The following distance to the site's neighbours and change in volume per atom of 18 point defects in crystals that contain platinum were calculated with UPET 0.3.1 at the PET-OMAD-S level.

| crystal | crystal structure | defect | mean distance to neighbours (Å) | change in volume (%) |
|---|---|---|---|---|
| PdPtIr2Si4 | Pm | 25% In | 2.73 | 8.210 |
| CoPtO2 | R-3m | Sb-doped, cell of 28 atoms | 2.03 | 4.947 |
| Pt4SiGe | C2/m | In-doped, cell of 24 atoms | 2.66 | 3.032 |
| PtSi | Pnma | 6.25% Sn | 2.74 | 1.917 |
| Zn3Al2Pt3 | Pm | Sn-doped, cell of 32 atoms | 2.82 | 1.904 |
| Pt4Si3Ge | P2_1/m | 12.5% Ag | 2.74 | 1.378 |
| Ti2PtIrSi4 | Pm | 12.5% Sc | 2.66 | 1.012 |
| PdPtSi | half-Heusler | Ag-doped, cell of 24 atoms | 2.51 | 0.889 |
| PtSn2 | fluorite | Pb-doped, cell of 24 atoms | 2.88 | 0.840 |
| NiPd2PtGe4 | Pm | 6.25% As | 2.53 | 0.311 |
| AlPt2 | Pnma | 6.25% Pd | 2.78 | -0.138 |
| ZrPtSi | Pnma | 12.5% Ir | 2.46 | -0.249 |
| PtAs | NiAs type | 12.5% Ge | 2.57 | -0.363 |
| NaLiPt4 | F-43m | Mg-doped, cell of 24 atoms | 3.09 | -0.424 |
| Pt2B | P6_3/mmc | 6.25% Ir | 2.13 | -0.640 |
| AgPt | WC type | 8.33% Ni | 2.77 | -1.129 |
| Pt5Rh3 | I4/mmm | 20% Zn | 2.71 | -1.911 |
| SrPtAs | P6_3/mmc | 25% Ca | 3.18 | -2.436 |

Knowing the change in volume per atom of a crystal here says little about its distance to the site's neighbours. The distance to the site's neighbours of SrPtAs with 25% Ca, 3.18 Å, is the largest distance to the site's neighbours listed, while that of Sb-doped CoPtO2, 2.03 Å, is the smallest distance to the site's neighbours.